### Computed maximum zone-centre phonon frequency without LO shift and elastic constant C44 for crystals that contain niobium

For 20 crystals that contain niobium I ran PBE calculations in VASP to get the maximum zone-centre phonon frequency without LO shift and elastic constant C44. The values are in the table.

| crystal | structure | max. phonon at Γ, no LO shift (cm⁻¹) | C44 (GPa) |
|---|---|---|---|
| NbAlO4 | I4_1/a | 784.20 | 34 |
| NbN | WC type | 520.70 | 215 |
| Na2TaNbO6 | Fm-3m | 928.42 | 77 |
| TiNbAlC | P-6m2 | 637.74 | 125 |
| Nb2CN | P4/mmm | 533.21 | 140 |
| Ta7Nb | Im-3m | 181.54 | 66 |
| SrNbAsO6 | P312 | 709.79 | 36 |
| NbAlPb2O6 | P4/mmm | 681.82 | 103 |
| Ti3NbN4 | Pm-3m | 550.35 | 149 |
| Ta2NbN3 | P-62c | 666.23 | 181 |
| Cs3NbO8 | I-42m | 880.07 | 8 |
| TaNbAg2O6 | R3 | 865.19 | 26 |
| NbCu3S4 | P-43m | 420.91 | 18 |
| NbNiMo2 | Heusler | 225.28 | 82 |
| Nb3ZnNi | I4mm | 245.61 | 49 |
| NbCoRu2 | P4/mmm | 214.22 | 170 |
| NbC | zinc blende | 577.68 | 74 |
| Ta2Nb3N5 | P-6m2 | 599.38 | 223 |
| Ta2NbC3 | I4/mmm | 613.48 | 169 |
| NbGe2Sn | P-4m2 | 261.96 | 4 |

Sorting by the maximum zone-centre phonon frequency without LO shift does not bring the elastic constant C44 into any recognisable order. The elastic constant C44 runs from 4 GPa for NbGe2Sn up to 223 GPa for Ta2Nb3N5.

Some of these crystals exist only on paper, and nothing in these calculations tells me whether they can be made.